### Crystals that contain bismuth: volume per atom, formation energy and density

Listed below are 7 crystals that contain bismuth with their volume per atom, formation energy and density, as computed with PBEsol in VASP. The mean atomic mass is not a result of the calculations. It follows from the chemical formula.

```json
[
  {"crystal": "Al3BiSbAs", "structure": "P3m1", "volume per atom (Å³)": 27.925, "formation energy (eV/atom)": -0.10, "density (g/cm³)": 4.8, "mean atomic mass (u)": 81.10},
  {"crystal": "In5Ni2Ag2Bi", "structure": "P3m1", "volume per atom (Å³)": 20.613, "formation energy (eV/atom)": -0.01, "density (g/cm³)": 9.0, "mean atomic mass (u)": 111.62},
  {"crystal": "Lu2YBiO6", "structure": "P4/mmm", "volume per atom (Å³)": 14.312, "formation energy (eV/atom)": -2.54, "density (g/cm³)": 8.6, "mean atomic mass (u)": 74.38},
  {"crystal": "BaBiO3", "structure": "P2_1/c", "volume per atom (Å³)": 16.392, "formation energy (eV/atom)": -1.94, "density (g/cm³)": 8.0, "mean atomic mass (u)": 78.86},
  {"crystal": "TaNb3Ge4Bi2Sb2", "structure": "I4mm", "volume per atom (Å³)": 19.285, "formation energy (eV/atom)": -0.26, "density (g/cm³)": 10.1, "mean atomic mass (u)": 117.64},
  {"crystal": "Mg3Bi2", "structure": "Pn-3m", "volume per atom (Å³)": 30.881, "formation energy (eV/atom)": -0.10, "density (g/cm³)": 5.3, "mean atomic mass (u)": 98.17},
  {"crystal": "LiZr2BiO6", "structure": "C2/m", "volume per atom (Å³)": 14.094, "formation energy (eV/atom)": -2.57, "density (g/cm³)": 5.8, "mean atomic mass (u)": 49.44}
]
```

Where the volume per atom is larger, the formation energy is mostly higher too. Contrary to this tendency, the formation energy of Mg3Bi2 (-0.10 eV/atom) is lower than that of In5Ni2Ag2Bi (-0.01 eV/atom), even though the volume per atom of Mg3Bi2 (30.881 Å³) is larger than that of In5Ni2Ag2Bi (20.613 Å³). The mean formation energy is -2.35 eV/atom for the 3 crystals that contain oxygen and -0.12 eV/atom for the rest.